# Table of density, shear modulus and formation energy for crystals that contain nitrogen

The table below lists the density, shear modulus and formation energy of 11 crystals that contain nitrogen, all calculated with PET-MAD-S 1.6 in UPET 0.3.1. Whether all of these crystals can be made is not something these calculations reveal, and some exist only on paper.

```
crystal	structure	density (g/cm³)	shear modulus (GPa)	formation energy (eV/atom)
Ti4BN3	Pm-3m	5.094	175.0	-1.67
Ga6AsN5	P31m	6.058	88.8	-0.47
TaN	NiAs type	15.242	185.3	-1.08
Zr7C3N4	R-3m	6.885	148.5	-1.63
GaIn3AsN3	Pm	6.495	41.2	-0.05
HfNb4C2N3	R-3m	9.110	122.0	-1.06
Mg2CdC3N6	C2/m	3.344	37.7	-0.56
AlGa3In2N6	P31m	6.090	90.3	-0.61
Y5Al2N7	R-3m	5.508	97.0	-1.65
Sc2Al3InN6	Amm2	5.058	157.8	-1.32
Ga6SbN5	Cm	6.200	61.3	-0.32
```

As for the shear modulus, the two ends of the range are marked by TaN with 185.3 GPa and by Mg2CdC3N6 with 37.7 GPa. There is a general tendency in the table for the shear modulus to decrease as the formation energy increases. Contrary to this tendency, TaN has a higher formation energy than Y5Al2N7 (-1.08 eV/atom against -1.65 eV/atom), while its shear modulus is higher (185.3 GPa against 97.0 GPa). Grouping the crystals gives the following means for the shear modulus: 70.4 GPa for the 4 that contain gallium, and 131.9 GPa for the remainder. Although the formation energy of Ti4BN3 (-1.67 eV/atom) is close to that of Y5Al2N7 (-1.65 eV/atom), the shear modulus is 175.0 GPa for Ti4BN3 and 97.0 GPa for Y5Al2N7.